**Crystals that contain germanium: density and volume per atom**

Listed below are the density and volume per atom of 11 crystals that contain germanium. The numbers come from calculations with PBE as the method and VASP as the code. Mean atomic masses were worked out from the formulas and do not depend on the method of calculation.

| crystal | structure | density (g/cm³) | volume per atom (Å³) | mean atomic mass (u) |
|---|---|---|---|---|
| ZrCo6SiGe5 | P6mm | 8.135 | 13.1 | 64 |
| Ge3SnO4 | Cmmm | 5.800 | 14.3 | 50 |
| Pt2Ge | P6_3/mmc | 16.024 | 16.0 | 154 |
| NbGe2 | Pnma | 7.619 | 17.3 | 79 |
| Ta4Ge3 | R3m | 12.851 | 17.4 | 135 |
| TaGe | I4_1md | 11.628 | 18.1 | 127 |
| YCdGe | P6_3/mmc | 6.722 | 22.6 | 91 |
| Si3Ge4Sn | P-43m | 4.321 | 23.7 | 62 |
| Si3Ge4Sn3 | Cm | 4.636 | 26.2 | 73 |
| Ge4Sn | Imm2 | 5.135 | 26.5 | 82 |
| Si3GeSn4 | Pmm2 | 4.626 | 28.3 | 79 |

Crystals with a higher mean atomic mass tend to have a higher density as well. Ge4Sn and ZrCo6SiGe5 go against this tendency: Ge4Sn has the higher mean atomic mass (82 u against 64 u), yet its density is lower, 5.135 g/cm³ against 8.135 g/cm³. Comparing Ge4Sn with ZrCo6SiGe5, the mean atomic mass is larger for Ge4Sn, but the volume per atom is larger as well, 26.5 Å³ against 13.1 Å³. This is why Ge4Sn is the less dense crystal.